For 7 nitrogen vacancies, the maximum atomic spin moment and maximum gap near the Fermi level were calculated with HSE06 using the unnamed plane-wave code. The results are given below. The calculations used structures previously relaxed with PBEsol.

| crystal | crystal structure | defect | max. spin moment of an atom (μB) | max. gap near the Fermi level (eV) |
|---|---|---|---|---|
| BN | wurtzite | N vacancy, cell of 35 atoms | 0.201 | 3.59 |
| Mg3ZnSi4N8 | P1 | N vacancy (site 2 of 8), cell of 31 atoms | 0.075 | 1.74 |
| TiSiN2O | Cc | N vacancy (next to 2 Si and 1 Ti), cell of 29 atoms | 0.355 | 1.73 |
| AlGa3In4N8 | Cm | N vacancy (site 2 of 8), cell of 31 atoms | 0.070 | 1.69 |
| ZrHf2Si3N8 | P1 | N vacancy (site 8 of 8), cell of 27 atoms | 0.103 | 1.29 |
| AlGa3In2N6 | P3m1 | N vacancy (site 1 of 6), cell of 47 atoms | 0.029 | 1.14 |
| YSc2In2N5 | C2/m | N vacancy (next to 3 In, 1 Sc and 2 Y), cell of 29 atoms | 0.060 | 1.07 |

The N vacancy in BN shows the largest maximum gap near the Fermi level, 3.59 eV, while the N vacancy in YSc2In2N5 shows the smallest maximum gap near the Fermi level, 1.07 eV. In most cases, a larger maximum atomic spin moment goes with a larger maximum gap near the Fermi level.

The tendency does not hold for the N vacancy in TiSiN2O and the N vacancy in BN. Although the N vacancy in TiSiN2O has the larger maximum atomic spin moment, 0.355 μB compared with 0.201 μB, its maximum gap near the Fermi level of 1.73 eV is smaller than the 3.59 eV of the N vacancy in BN. The 3 crystals that contain indium have a mean maximum gap near the Fermi level of 1.30 eV, the others one of 2.09 eV.